Computed density of states near the Fermi level, formation energy, volume per atom and maximum zone-centre phonon frequency without LO shift for crystals of two elements

Calculations with AM05, carried out in SIESTA 5.4.2, provide the density of states near the Fermi level, formation energy, volume per atom and maximum zone-centre phonon frequency without LO shift of the 13 crystals of two elements listed below.

| crystal | structure | DOS within 0.2 eV of the Fermi level (states/eV per atom) | formation energy (eV/atom) | volume per atom (Å³) | max. phonon at Γ, no LO shift (cm⁻¹) |
|---|---|---|---|---|---|
| YP | rock salt | 0.12 | −1.690 | 22.0 | 257 |
| TaC | rock salt | 0.31 | −0.710 | 10.9 | 569 |
| InTe | rock salt | 0.46 | −0.309 | 29.8 | 85 |
| Hf2Ag | I4/mmm | 0.41 | −0.132 | 19.8 | 163 |
| MnSe | zinc blende | 0.25 | −0.104 | 25.2 | 204 |
| LiAg7 | Fm-3m | 0.29 | −0.059 | 16.6 | 302 |
| InAg5 | P-62m | 0.27 | −0.049 | 17.3 | 185 |
| InNi3 | I4/mmm | 1.33 | −0.016 | 12.4 | 261 |
| Ga4Pb | P4/nbm | 0.45 | 0.071 | 21.8 | 173 |
| AgSn3 | P-3m1 | 0.47 | 0.074 | 24.2 | 134 |
| Cu3Ag | Cu3Au type | 0.28 | 0.095 | 12.7 | 260 |
| SrLa | R-3m | 1.68 | 0.111 | 42.1 | 112 |
| NiRu2 | P-3m1 | 1.39 | 0.152 | 12.5 | 254 |

In general, crystals with a larger volume per atom have a lower maximum zone-centre phonon frequency without LO shift, although the relation is not strict. The tendency is not followed by YP and InAg5. Here YP has the larger volume per atom, 22.0 Å³ compared with 17.3 Å³, while its maximum zone-centre phonon frequency without LO shift of 257 cm⁻¹ is higher than the value of 185 cm⁻¹ for InAg5. The results for MnSe and Hf2Ag do not follow the tendency either. MnSe shows the larger volume per atom of the two (25.2 Å³ compared with 19.8 Å³), whereas its maximum zone-centre phonon frequency without LO shift, at 204 cm⁻¹, is higher than the value of 163 cm⁻¹ obtained for Hf2Ag. The highest maximum zone-centre phonon frequency without LO shift in the table belongs to TaC (569 cm⁻¹). The lowest belongs to InTe (85 cm⁻¹).